### Calculated density, band gap and mean nearest-neighbour distance of crystals of space group P4_12_12

Calculations with r2SCAN-L in VASP provided the density, band gap and mean nearest-neighbour distance for the 6 crystals of space group P4_12_12 in the following table. From the formula alone follows the mean atomic mass, so this column is not a calculated result.

```
crystal,density (g/cm³),mean atomic mass (u),band gap (eV),mean nearest-neighbour distance (Å)
SiO2,2.4,20.03,5.988,1.6148
GeS2,3.2,45.58,1.915,2.2166
CO2,3.2,14.67,6.826,1.3781
GeO2,4.0,34.88,3.554,1.7578
GeSe2,4.6,76.86,1.204,2.3631
GeTe2,5.2,109.28,0.543,2.6029
```

On the whole, the mean atomic mass follows the density, with a higher density usually accompanied by a higher mean atomic mass. This does not hold for CO2 and SiO2. The density of CO2 is higher (3.2 g/cm³ against 2.4 g/cm³), while its mean atomic mass is lower (14.67 u against 20.03 u). More room per atom explains the result: SiO2 has 13.9 Å³ per atom and CO2 only 7.6 Å³, so SiO2 is the less dense crystal despite its heavier atoms. Of all entries, GeTe2 has the highest density (5.2 g/cm³) and SiO2 the lowest (2.4 g/cm³). The 3 crystals that contain oxygen have a mean density of 3.2 g/cm³, while the others average 4.3 g/cm³.